The table below lists the density of states near the Fermi level and formation energy of 19 crystals that contain niobium, all calculated with PBE in VASP. A calculation can describe a crystal without showing that it can be made. Some of the crystals here exist only on paper.

| crystal | structure | DOS within 0.2 eV of the Fermi level (states/eV per atom) | formation energy (eV/atom) |
|---|---|---|---|
| Ta5Nb | Pmmm | 1.15 | 0.17 |
| NbAu | P4/mmm | 0.99 | 0.02 |
| Nb2V3Mo3 | Pmm2 | 1.03 | -0.05 |
| TiNbMo2 | Cmmm | 1.09 | -0.06 |
| HfNbFe4 | F-43m | 1.12 | -0.24 |
| TiNbSi2 | P4/mmm | 0.63 | -0.34 |
| Ta2NbSi6 | C2/m | 0.29 | -0.42 |
| TiNbRu2 | Pmma | 0.66 | -0.48 |
| NbMo3N4 | P2/m | 0.49 | -0.58 |
| Nb3Mo2C2N3 | Amm2 | 0.17 | -0.71 |
| TiNb2C3 | Immm | 0.33 | -0.74 |
| Ta2Nb3N5 | R-3m | 0.46 | -0.95 |
| TaNb2N3 | P-3m1 | 0.46 | -0.96 |
| Nb3V2N5 | C2/m | 0.63 | -0.98 |
| NaNbO2 | P3m1 | 0.52 | -1.69 |
| Ba2NbSnO6 | Pmm2 | 0.11 | -2.51 |
| Sr2NbSnO6 | C2/m | 0.19 | -2.51 |
| KSrNbWO6 | F-43m | 0.24 | -2.52 |
| KYNb2O6 | P4/mmm | 0.31 | -2.65 |

- KYNb2O6 has the lowest formation energy in the set, -2.65 eV/atom, while that of Ta5Nb is the highest, at 0.17 eV/atom.
- In most rows, formation energy and density of states near the Fermi level move together: a higher formation energy usually comes with a higher density of states near the Fermi level.
- The rule does not hold for every pair. Ta2NbSi6 has a higher formation energy than Nb3V2N5 (-0.42 eV/atom against -0.98 eV/atom), yet a lower density of states near the Fermi level (0.29 states/eV per atom against 0.63 states/eV per atom).
- The same holds for Nb3Mo2C2N3 compared with NaNbO2. Although Nb3Mo2C2N3 has a higher formation energy (-0.71 eV/atom versus -1.69 eV/atom), its density of states near the Fermi level of 0.17 states/eV per atom is lower than the value of 0.52 states/eV per atom for NaNbO2.
- Among the 5 crystals that contain oxygen, the mean formation energy is -2.38 eV/atom, compared with -0.45 eV/atom among the others.